Computed values for crystals of space group Pnma: density, minimum direct gap and volume per atom

Calculations with HSE06+D3, performed in VASP, provide the density, minimum direct gap and volume per atom of 12 crystals of space group Pnma, which are shown in the table.

\begin{tabular}{lrrr}
\hline
crystal & density (g/cm³) & minimum direct gap (eV) & volume per atom (Å³) \\
\hline
Sb2S3 & 4.581 & 2.004 & 24.628 \\
SeC & 2.294 & 4.237 & 32.931 \\
CO2 & 1.590 & 8.440 & 15.290 \\
Sb2Se3 & 5.782 & 1.461 & 27.594 \\
HgO & 10.443 & 3.028 & 17.220 \\
H4CN2O & 1.524 & 6.908 & 8.158 \\
H4CSN2 & 1.451 & 4.669 & 10.891 \\
N2O & 1.517 & 7.727 & 16.055 \\
H4SeCN2 & 2.095 & 4.240 & 12.188 \\
HgCl2 & 5.125 & 4.346 & 29.323 \\
TeH4CN2 & 2.526 & 3.746 & 14.107 \\
Te2C & 3.885 & 1.843 & 38.075 \\
\hline
\end{tabular}

Crystals with a larger minimum direct gap tend to have a lower density, although the relation is not strict. Not every pair follows this rule. With 8.440 eV against 4.669 eV, CO2 has a larger minimum direct gap than H4CSN2, but its density is higher: 1.590 g/cm³ compared with 1.451 g/cm³. The mean minimum direct gap is 6.526 eV among the 4 crystals that contain oxygen and 3.318 eV among those that do not.